Table of maximum gap near the Fermi level, distance to the site's neighbours and substitution energy for lead-doped crystals that contain oxygen

For each of the 11 lead-doped crystals that contain oxygen below, the maximum gap near the Fermi level, distance to the site's neighbours and substitution energy were calculated with PBEsol, using the unnamed plane-wave code.

```
crystal    crystal structure                      defect  max. gap near the Fermi level (eV)  mean distance to neighbours (Å)  substitution energy (eV)
Ag2O3                   Fdd2  Pb-doped, cell of 30 atoms                                 0.4                            2.185                     -2.25
Zn2GaNO2              Cmc2_1  Pb-doped, cell of 36 atoms                                 0.5                            2.196                      3.63
Li2NbBiO6                 R3  Pb-doped, cell of 70 atoms                                 0.6                            2.258                      1.16
ScGa2InO6              P-3m1  Pb-doped, cell of 30 atoms                                 1.0                            2.193                      3.86
BaIn2O4               P2_1/m  Pb-doped, cell of 28 atoms                                 1.2                            2.339                      2.10
NaMgBO3                 C2/c  Pb-doped, cell of 36 atoms                                 2.2                            2.635                      3.75
Ba2SnO4               I4/mmm  Pb-doped, cell of 35 atoms                                 2.3                            2.155                      2.74
Ca2SnO4                 Pbam  Pb-doped, cell of 28 atoms                                 2.3                            2.202                      2.52
MgO2                    Pa-3  Pb-doped, cell of 48 atoms                                 2.6                            2.429                      4.92
Y2O3                    Ia-3  Pb-doped, cell of 40 atoms                                 2.8                            2.364                      7.32
CsLiMoO4               F-43m  Pb-doped, cell of 28 atoms                                 3.7                            2.315                      4.96
```

The substitution energy and the maximum gap near the Fermi level tend to go up and down together across the table. Pb-doped Ca2SnO4 does not follow this pattern: its maximum gap near the Fermi level is larger than that of Pb-doped ScGa2InO6 (2.3 eV against 1.0 eV), yet its substitution energy is lower (2.52 eV against 3.86 eV). The largest maximum gap near the Fermi level here belongs to Pb-doped CsLiMoO4 (3.7 eV), and the smallest to Pb-doped Ag2O3 (0.4 eV).

Only neutral defects are considered, and the pure elements serve as the source and sink of atoms for their energies.